**Table of films with (010) faces with their work function and surface energy**

This covers 9 films with (010) faces. The work function and surface energy in the table were all obtained from LDA calculations in GPAW.

```
crystal       crystal structure    film  work function (eV)  surface energy (J/m²)
MgZnO2(010)                Cmmm  15.4 Å                5.24                  3.461
WSiGe(010)                 Cmmm   8.0 Å                4.60                  2.119
TiTaGe2(010)               Amm2   6.0 Å                4.08                  1.932
PtSi(010)                  Pnma   7.2 Å                5.11                  1.801
Al5Cu2(010)                 P-1   5.7 Å                4.35                  1.140
V2Mn2O7(010)               C2/m  12.8 Å                4.96                  0.920
PdPTe(010)                   Cm   3.6 Å                4.95                  0.570
Nb2S5(010)                 Pmmn  15.1 Å                5.58                  0.569
CaSn(010)                  Cmcm  16.9 Å                2.77                  0.505
```

Of all the crystals listed, MgZnO2(010) has the highest surface energy and CaSn(010) the lowest surface energy: 3.461 J/m² and 0.505 J/m², respectively. There's no clear trend linking the work function to the surface energy among these crystals.